### The maximum gap near the Fermi level and defect formation energy of point defects in crystals that contain nitrogen

Using VASP 6.6.1 and r2SCAN, we calculated the maximum gap near the Fermi level and defect formation energy for 11 point defects in crystals that contain nitrogen, and the table shows the results.

```json
[
  {"crystal": "AlGa4In3N8", "crystal structure": "Pm", "defect": "In interstitial, cell of 33 atoms", "max. gap near the Fermi level (eV)": 1.10, "defect formation energy (eV)": 6.7},
  {"crystal": "AlIn2N3", "crystal structure": "P3m1", "defect": "In vacancy (site 3 of 4), cell of 35 atoms", "max. gap near the Fermi level (eV)": 0.32, "defect formation energy (eV)": 6.3},
  {"crystal": "ScAl2N3", "crystal structure": "P6_3mc", "defect": "Sc interstitial, cell of 49 atoms", "max. gap near the Fermi level (eV)": 1.76, "defect formation energy (eV)": 6.2},
  {"crystal": "Sc3AlN4", "crystal structure": "R-3m", "defect": "N vacancy (next to 6 Sc), cell of 31 atoms", "max. gap near the Fermi level (eV)": 0.35, "defect formation energy (eV)": 4.4},
  {"crystal": "MgGeN2", "crystal structure": "R3m", "defect": "N vacancy (next to 3 Ge and 1 Mg), cell of 27 atoms", "max. gap near the Fermi level (eV)": 0.88, "defect formation energy (eV)": 3.1},
  {"crystal": "Sc2GaIn2N5", "crystal structure": "Cm", "defect": "N vacancy (site 2 of 5), cell of 29 atoms", "max. gap near the Fermi level (eV)": 1.24, "defect formation energy (eV)": 3.0},
  {"crystal": "Si3N4", "crystal structure": "P6_3/m", "defect": "Li interstitial, cell of 43 atoms", "max. gap near the Fermi level (eV)": 4.90, "defect formation energy (eV)": 2.6},
  {"crystal": "NaH2N", "crystal structure": "Fddd", "defect": "N interstitial, cell of 33 atoms", "max. gap near the Fermi level (eV)": 1.94, "defect formation energy (eV)": 1.6},
  {"crystal": "Al2In5P5N2", "crystal structure": "Imm2", "defect": "P-on-N antisite (next to 2 Al and 2 In), cell of 28 atoms", "max. gap near the Fermi level (eV)": 0.51, "defect formation energy (eV)": -0.6},
  {"crystal": "Al3Ga2In3N8", "crystal structure": "P3m1", "defect": "Al-on-Ga antisite (site 2 of 2), cell of 48 atoms", "max. gap near the Fermi level (eV)": 0.76, "defect formation energy (eV)": -1.9},
  {"crystal": "Al4PN3", "crystal structure": "P-43m", "defect": "N-on-P antisite, cell of 64 atoms", "max. gap near the Fermi level (eV)": 0.39, "defect formation energy (eV)": -3.6}
]
```

The Li interstitial in Si3N4 has the largest maximum gap near the Fermi level in the table, at 4.90 eV, and the In vacancy in AlIn2N3 the smallest, at 0.32 eV. There is no clear trend linking defect formation energy and maximum gap near the Fermi level among these crystals. These are neutral defects, and any atom added or removed is exchanged with its pure element.